We calculated the densities of states near the Fermi level of 12 crystals of space group P4/mmm using revPBE as implemented in Quantum ESPRESSO, and the results are collected in the following table. Prior to these calculations, all structures were relaxed with PBEsol. The mean atomic mass given in the table follows from the composition alone and does not depend on the calculations.

| crystal | mean atomic mass (u) | DOS within 0.2 eV of the Fermi level (states/eV per atom) |
|---|---|---|
| PdRh | 105 | 1.75 |
| Sr2MnNiO6 | 38 | 0.73 |
| CsGaTc2O6 | 49 | 0.61 |
| CsGaRe2O6 | 67 | 0.52 |
| TiNiSi2 | 41 | 0.48 |
| Al4Co2NiPt | 60 | 0.43 |
| Sr2TiRuO6 | 42 | 0.34 |
| CsGaMo2O6 | 49 | 0.33 |
| Al4NiPtRu2 | 70 | 0.27 |
| Al4NiCu2Pt | 61 | 0.23 |
| Sr2NbBiO6 | 57 | 0.13 |
| Ba2TaSbO6 | 67 | 0.11 |

Within this table, the density of states near the Fermi level and the mean atomic mass show no clear relation to each other. Among the crystals in the table, PdRh has the highest density of states near the Fermi level (1.75 states/eV per atom), whereas Ba2TaSbO6 has the lowest (0.11 states/eV per atom).